### The formation energy and lattice parameter a of crystals of space group R3m that contain tellurium

Calculations with LDA in SIESTA gave the formation energy and lattice parameter a of 15 crystals of space group R3m that contain tellurium, which are collected in the table below.

```
crystal       formation energy (eV/atom)  a (Å)
GaTlTeSe                           −0.19   4.07
Sb2Te2Se                           −0.17   4.22
InSbTe2Se                          −0.27   4.17
Ge2BiSb3Te8                        −0.13   4.25
PbSb2Te2S2                         −0.14   4.18
InBiTe3                            −0.24   4.32
SnBiSbTe4                          −0.21   4.37
Ga2Ge3Te6                          −0.15   4.07
AlAuTeS                            −0.35   4.17
Ge4SnTe4S                          −0.20   4.15
NiPt3Te4                           −0.16   3.90
Ge2Bi4Te5Se3                       −0.24   4.23
Cd4SnTe4Se                         −0.28   4.18
Al2TeSe2                           −0.69   3.72
ZnCoTe2                             0.23   4.09
```

No clear relation between the lattice parameter a and the formation energy was apparent in this table. A mean lattice parameter a of 4.29 Å was found for the 4 crystals that contain bismuth, against 4.08 Å for the rest.